We calculate the maximum atomic spin moment and gap between filled and empty levels of 6 point defects in crystals that contain selenium. We use HSEsol and run the calculations in the unnamed code. The table below shows the results. All structures are first relaxed with rVV10. Only then do we compute the values.

```
crystal,crystal structure,defect,max. spin moment of an atom (μB),gap between filled and empty levels (eV)
GeSb2Te2Se2,–,"Bi-doped, sheet, cell of 28 atoms",0.1,0.000
Mo2Te3Se,P3m1,"Bi-doped, cell of 36 atoms",0.2,0.000
W3MoSe8,Imm2,"In-doped, cell of 24 atoms",0.4,0.147
GeSe,Pnma,"Rh-doped, cell of 32 atoms",0.6,0.702
WMoSe4,P-6m2,"W-on-Se antisite (next to 3 Mo), cell of 24 atoms",1.1,0.194
WMoSe2S2,P3m1,"Mo-on-Se antisite (next to 3 Mo), −1.5% biaxial strain in the (0001) plane, cell of 24 atoms",1.9,0.592
```

The table shows a trend. The gap between filled and empty levels is usually larger in crystals whose maximum atomic spin moment is larger. An exception is the W-on-Se antisite in WMoSe4 against Rh-doped GeSe: the W-on-Se antisite in WMoSe4 has the larger maximum atomic spin moment of the two (1.1 μB against 0.6 μB), yet its gap between filled and empty levels of 0.194 eV is smaller than that of Rh-doped GeSe (0.702 eV).